The table below gives the electron affinity and minimum direct gap of 7 films that contain hydrogen, as calculated with HSE06@PBE in GPAW. All structures used here were first relaxed with PBEsol.

```
crystal,crystal structure,film,electron affinity (eV),minimum direct gap (eV)
Ca2HN(11-20),P-3m1,10.4 Å,1.5,1.9
Na2AgH3S3(100),–,"11 Å, Ag at the surface",3.6,2.9
Na2HF(110),P4/mmm,9.4 Å,0.7,4.7
Sr2MgH6(10-10),–,"9 Å, H at the surface",1.1,2.4
Li2HCl(11-20),R-3m,11.6 Å,1.5,4.8
Na2HCl(11-20),R-3m,7.4 Å,1.3,4.3
LiHC2O2(010),P-1,9.4 Å,2.8,4.5
```

The values of the minimum direct gap and those of the electron affinity vary independently of one another, as far as this table shows. Of the crystals in the table, Na2AgH3S3(100) has the largest electron affinity, at 3.6 eV, and Na2HF(110) the smallest, at 0.7 eV.